# Data set on crystals of two elements, with formation energy and volume per atom

This entry records formation energy and volume per atom of 7 crystals of two elements. The values were calculated with SevenNet-l3i5, using SevenNet 0.13.0.

```
crystal             formation energy (eV/atom)  volume per atom (Å³)
Al5Ni2 (P6_3/mmc)                        -0.45                 14.20
CuTe (rock salt)                          0.01                 20.63
Si5C (P3m1)                               0.22                 16.73
ZrNi3 (Cu3Au type)                       -0.44                 13.15
AgBi2 (P6/mmm)                            0.18                 29.10
V3N5 (Cmcm)                              -0.59                 10.69
Ge3P4 (P31c)                              0.12                 22.18
```

The largest volume per atom was found for AgBi2, at 29.10 Å³. The smallest volume per atom was that of V3N5, at 10.69 Å³. A tendency showed between formation energy and volume per atom: the two mostly rose together. The comparison of Si5C with Ge3P4 ran the other way. With 0.22 eV/atom against 0.12 eV/atom, Si5C had the higher formation energy, yet its volume per atom of 16.73 Å³ was smaller than the 22.18 Å³ of Ge3P4.